For 12 crystals of space group P4/mmm we ran r2SCAN calculations in VASP. The table shows the resulting volume per atom, Fermi velocity and density.

```
crystal  volume per atom (Å³)  mean Fermi velocity (×10⁵ m/s)  density (g/cm³)
CuPbSe2                  23.2                            5.22            7.664
TaCu                     14.8                            4.87           13.694
NbAlC2                   10.5                            4.91            5.682
MgCuPBr                  18.4                            4.24            4.473
FeSi2                    12.2                            2.56            5.070
HgSnSe2                  25.2                            8.60            7.854
Ti3Ga                    16.5                            2.83            5.367
ZnCdTe2                  26.1                            4.83            6.889
Ni2CN                     8.3                            3.73            7.212
TiRu2W                   14.6                            4.65           12.335
MgCdTe2                  27.4                            3.96            5.946
InCuPt2                  15.5                            6.66           15.258
```

On the whole, a higher density goes with a higher Fermi velocity in this table. Expect some exceptions. Compare Ni2CN with NbAlC2: Ni2CN has a higher density (7.212 g/cm³ versus 5.682 g/cm³), and still its Fermi velocity of 3.73 ×10⁵ m/s is lower than the 4.91 ×10⁵ m/s of NbAlC2.